Computed elastic constant C12, elastic constant C44 and formation energy across crystals that contain lead

None of the values below were measured. The elastic constant C12, elastic constant C44 and formation energy of these 17 crystals that contain lead were calculated with PET-OMat-S in UPET.

```
crystal                C12 (GPa)  C44 (GPa)  formation energy (eV/atom)
Mg3PbS4 (Pm-3m)               29      33.66                     -1.0550
MgPbTeSe (P3m1)               28       1.45                     -0.6574
ZnPbSeS (R3m)                 31       9.53                     -0.5624
Si4GePbN8 (I-4)              137     143.13                     -0.4793
GePb3Se4 (P4/mmm)             52      13.29                     -0.4407
Ca2PbN2 (I4/mmm)              46      52.44                     -0.4324
Pb3Te2Se (P-6m2)              33      21.00                     -0.4160
MnFePb4Te2Se4 (P3m1)          31      28.63                     -0.3157
HfNiPb (half-Heusler)         67      59.23                     -0.3070
GePbTeS (R3m)                 22      16.71                     -0.2882
SrLi2PbH6 (P4/mmm)            20      31.55                     -0.1972
NaPb (CsCl type)              22      19.02                     -0.1407
Fe4Si3Pb (R3)                 84      52.79                     -0.0049
InPb3 (Fm-3m)                 37      15.89                      0.0067
In2Pb (cubic Laves)           29       7.78                      0.0737
CdPbP2 (I-42d)                39      29.67                      0.0906
Ni3Pb2 (R-3m)                 82      34.52                      0.1102
```

Looking at formation energy alone, Ni3Pb2 leads with 0.1102 eV/atom, and Mg3PbS4 trails with -1.0550 eV/atom. As for elastic constant C12 and formation energy, the table gives no sign that one tracks the other. Split the table in two. The 3 crystals that contain sulfur average -0.6352 eV/atom in formation energy, the remainder -0.2221 eV/atom.